AM05 calculations in SIESTA 5.4.2 give the lattice parameter a, band gap and density of the 9 crystals of space group R-3c that contain oxygen listed here.

<table>
<tr><th>crystal</th><th>a (Å)</th><th>band gap (eV)</th><th>density (g/cm³)</th></tr>
<tr><td>La2O3</td><td>6.216</td><td>3.823</td><td>6.233</td></tr>
<tr><td>TaAgO3</td><td>5.508</td><td>1.790</td><td>9.291</td></tr>
<tr><td>InBO3</td><td>4.885</td><td>2.708</td><td>5.400</td></tr>
<tr><td>ScAlO3</td><td>5.130</td><td>3.965</td><td>4.207</td></tr>
<tr><td>LaNiO3</td><td>5.412</td><td>0.000</td><td>7.445</td></tr>
<tr><td>Al2O3</td><td>4.794</td><td>5.931</td><td>3.923</td></tr>
<tr><td>LuBO3</td><td>4.916</td><td>5.078</td><td>6.897</td></tr>
<tr><td>TiBO3</td><td>4.666</td><td>0.000</td><td>3.837</td></tr>
<tr><td>LaAlO3</td><td>5.364</td><td>3.855</td><td>6.533</td></tr>
</table>

The lattice parameter a ranges from 4.666 Å for TiBO3 to 6.216 Å for La2O3. A larger lattice parameter a tends to go with a higher density. Compare La2O3 with LaNiO3: lattice parameter a 6.216 Å against 5.412 Å, density 6.233 g/cm³ against 7.445 g/cm³. The lattice parameter a of La2O3 is larger, and still its density is lower. The 3 crystals that contain lanthanum have a mean lattice parameter a of 5.664 Å, the others one of 4.983 Å.

Band gaps calculated with AM05 are usually smaller than measured ones.